Crystals that contain hafnium: densities of states near the Fermi level

For 13 crystals that contain hafnium, the table gives the densities of states near the Fermi level as calculated in PySCF 2.15.1 at the PBEsol level. Unlike the other columns, the mean atomic mass is fixed by the formula alone.

```
crystal	DOS within 0.2 eV of the Fermi level (states/eV per atom)	mean atomic mass (u)
HfOs (CsCl type)	0.1	184.4
HfCoSb (half-Heusler)	1.4	119.7
HfPtSiP (P4/nmm)	0.4	108.2
HfAlPd2 (Heusler)	0.6	104.6
HfCoAs (half-Heusler)	1.2	104.1
KHf2InSe6 (Amm2)	0.2	98.5
HfTiGe2 (Amm2)	0.5	92.9
HfPdSiP (P4/nmm)	0.6	86.0
Hf3MoN4 (P-6m2)	0.5	85.9
HfNbCN (P4/mmm)	0.3	74.4
HfH2 (fluorite)	0.4	60.2
HfFe2PbO6 (R32)	0.5	59.3
HfNbO4 (P-4m2)	0.6	55.9
```

HfCoSb has the highest density of states near the Fermi level in the table, 1.4 states/eV per atom, and HfOs has the lowest density of states near the Fermi level, 0.1 states/eV per atom. The mean atomic mass does not follow the density of states near the Fermi level in any clear way here.